**Calculated lattice parameter c, mean nearest-neighbour distance and density of crystals of space group Cmmm that contain arsenic**

The table lists the lattice parameter c, mean nearest-neighbour distance and density of 7 crystals of space group Cmmm that contain arsenic, as calculated with PBEsol in the unnamed plane-wave code.

```
crystal       c (Å)  mean nearest-neighbour distance (Å)  density (g/cm³)
Na3ScAs2       3.64                                 2.76              2.5
Al4SbAs2P      3.67                                 2.58              4.6
VAsBr          3.24                                 2.44              5.5
Al2In2SbAs2P   3.87                                 2.69              5.8
VAsH           3.10                                 1.96              5.9
In4SbAs2P      3.97                                 2.79              6.8
TaAsO4         3.10                                 2.00              7.4
```

Among the crystals listed, 3 contain antimony. Their mean lattice parameter c is 3.84 Å, compared with 3.27 Å for the rest. Crystals with a larger lattice parameter c tend to have a larger mean nearest-neighbour distance as well. One exception concerns Al4SbAs2P and Na3ScAs2. The lattice parameter c is larger for Al4SbAs2P (3.67 Å) than for Na3ScAs2 (3.64 Å), while the mean nearest-neighbour distance of Al4SbAs2P, at 2.58 Å, is smaller than that of Na3ScAs2, at 2.76 Å.